Let's start with the table. It has 10 films that contain tin, and the mean nearest-neighbour distance and electron affinity for each come from calculations with PBEsol in VASP.

| crystal | crystal structure | film | mean nearest-neighbour distance (Å) | electron affinity (eV) |
|---|---|---|---|---|
| SnPb3Te2Se2(100) | C2/m | 14.4 Å | 2.966 | 3.661 |
| Mg2Sn(110) | antifluorite | 14.3 Å | 2.890 | 3.651 |
| SnS(010) | Pnma | 4.0 Å | 2.553 | 3.966 |
| CdSnAsP(11-20) | R3m | 8.5 Å | 2.506 | 4.540 |
| PtSnS(001) | P2_13 | 9.2 Å | 2.400 | 4.576 |
| ZnSnP2(110) | I-42d | 6.0 Å | 2.380 | 5.090 |
| ZnSnO3(0001) | R-3 | 9.4 Å | 1.977 | 4.846 |
| SnO2(0001) | P3_221 | 10.4 Å | 1.946 | 5.625 |
| SnSiO4(010) | Cmmm | 9.7 Å | 1.849 | 5.707 |
| In2SiSnO7(010) | Cm | 8.9 Å | 1.840 | 4.929 |

Among these crystals, SnPb3Te2Se2(100) has the largest mean nearest-neighbour distance, 2.966 Å, while In2SiSnO7(010) has the smallest, 1.840 Å. Now compare electron affinity with mean nearest-neighbour distance: crystals with a larger electron affinity mostly have a smaller mean nearest-neighbour distance. Against the trend, SnO2(0001) has a larger electron affinity than In2SiSnO7(010), 5.625 eV against 4.929 eV, and a mean nearest-neighbour distance that is larger, 1.946 Å against 1.840 Å.